Calculated minimum optical phonon frequency, longitudinal speed of sound and bulk modulus of crystals of space group Pm

Here are the minimum optical phonon frequency, longitudinal speed of sound and bulk modulus of 9 crystals of space group Pm, as obtained from MACE-MPA-0 calculations with MACE.

| crystal | min. optical phonon at Γ (cm⁻¹) | longitudinal speed of sound (km/s) | bulk modulus (GPa) |
|---|---|---|---|
| AlGa2As2P | 64.38 | 5.5 | 77.2 |
| Pt5IrSiGe2 | 25.36 | 3.6 | 172.1 |
| Al3CoNiCu | 77.40 | 6.5 | 161.6 |
| SiGePb2O8 | 75.69 | 5.8 | 153.6 |
| Zn2BeHgTe4 | 23.35 | 3.5 | 47.0 |
| NiPtIr2Si4 | 68.63 | 5.2 | 184.6 |
| AlIn5SbAs5 | 38.88 | 3.9 | 51.3 |
| MnCo2NiB4 | 162.13 | 7.5 | 237.7 |
| Ti3IrSi4 | 73.34 | 5.9 | 142.4 |

There is a tendency for the minimum optical phonon frequency to be higher where the longitudinal speed of sound is higher. AlGa2As2P has a higher longitudinal speed of sound than NiPtIr2Si4 (5.5 km/s vs. 5.2 km/s), yet the minimum optical phonon frequency of AlGa2As2P is lower: 64.38 cm⁻¹ vs. 68.63 cm⁻¹. Split the table into the 3 crystals that contain nickel and the others: the mean minimum optical phonon frequency is 102.72 cm⁻¹ for the first group and 50.17 cm⁻¹ for the second.